For 9 crystals that contain aluminium, the table reports formation energy, estimated Vickers hardness and Debye temperature. All entries come from SevenNet-l3i5 calculations run in SevenNet 0.13.0.

| crystal | structure | formation energy (eV/atom) | estimated Vickers hardness (GPa) | elastic Debye temperature (K) |
|---|---|---|---|---|
| AlIn4Sb5 | Cm | -0.126 | 2.0 | 163 |
| AlSb | zinc blende | -0.177 | 2.5 | 214 |
| Al2SbAs | P3m1 | -0.295 | 3.5 | 272 |
| AlGa4InAs6 | P3m1 | -0.332 | 4.2 | 271 |
| Al8As7P | P3m1 | -0.514 | 4.8 | 354 |
| AlP | zinc blende | -0.645 | 6.3 | 512 |
| AlIn4N5 | R3m | -0.159 | 8.0 | 398 |
| AlBN2 | R3m | -0.960 | 14.9 | 905 |
| GaAlN2 | P3m1 | -0.978 | 15.6 | 699 |

- Values of Debye temperature range from 163 K for AlIn4Sb5 up to 905 K for AlBN2.
- Across the table, estimated Vickers hardness mostly increases along with Debye temperature, so a higher Debye temperature tends to mean a higher estimated Vickers hardness.
- For Al2SbAs (Debye temperature 272 K, estimated Vickers hardness 3.5 GPa) and AlGa4InAs6 (Debye temperature 271 K, estimated Vickers hardness 4.2 GPa), the tendency fails: the higher Debye temperature belongs to Al2SbAs, yet its estimated Vickers hardness is lower.
- Mean Debye temperature: 667 K for the 3 crystals that contain nitrogen, 298 K for the others.